In this exercise we look at 9 crystals of two elements. Their maximum atomic spin moments were calculated with PBEsol, using FLEUR, and are listed in the table. Structures were not relaxed with the method used here but earlier, with PBE. The mean atomic mass is not a result of the calculations. It follows directly from the formula.

<table>
<tr><th>crystal</th><th>structure</th><th>max. spin moment of an atom (μB)</th><th>mean atomic mass (u)</th></tr>
<tr><td>CoPd</td><td>P-3m1</td><td>1.933</td><td>82.68</td></tr>
<tr><td>TaMn</td><td>Pmmn</td><td>2.460</td><td>117.94</td></tr>
<tr><td>Ti3Ta</td><td>Fm-3m</td><td>0.003</td><td>81.14</td></tr>
<tr><td>FeMo3</td><td>Fm-3m</td><td>2.090</td><td>85.92</td></tr>
<tr><td>Al4Co</td><td>R-3m</td><td>0.614</td><td>33.37</td></tr>
<tr><td>CoRh</td><td>Fd-3m</td><td>1.923</td><td>80.92</td></tr>
<tr><td>NbFe</td><td>CsCl type</td><td>1.226</td><td>74.38</td></tr>
<tr><td>Pr2O3</td><td>P-3m1</td><td>1.929</td><td>65.96</td></tr>
<tr><td>VBe12</td><td>I4/mmm</td><td>0.396</td><td>12.24</td></tr>
</table>

On the whole, the maximum atomic spin moment is larger where the mean atomic mass is higher. Ti3Ta goes against this tendency. Its mean atomic mass is higher than that of Pr2O3 (81.14 u against 65.96 u), yet its maximum atomic spin moment, 0.003 μB, is smaller than the 1.929 μB of Pr2O3.